For 7 crystals that contain zinc I have computed the density and band gap with PBEsol, using Quantum ESPRESSO. The results are collected in the table below.

| crystal | structure | density (g/cm³) | band gap (eV) |
|---|---|---|---|
| BaZnCO3F2 | P6_3/m | 5.04 | 5.01 |
| ZnCdO2 | I4_1/amd | 7.62 | 0.00 |
| ZnCd2S3 | Imm2 | 4.69 | 1.20 |
| MgZn4CdO6 | P3 | 5.50 | 0.86 |
| ZnPbS2 | R-3m | 6.89 | 0.00 |
| Ba2ZnN2 | I4/mmm | 5.58 | 0.41 |
| MgZn3O4 | Cmmm | 6.14 | 1.32 |

There is a tendency, though not a strict one, for the density to decrease as the band gap increases. A counterexample: MgZn3O4 (band gap 1.32 eV, density 6.14 g/cm³) and MgZn4CdO6 (band gap 0.86 eV, density 5.50 g/cm³). The band gap of MgZn3O4 is larger, yet its density is higher.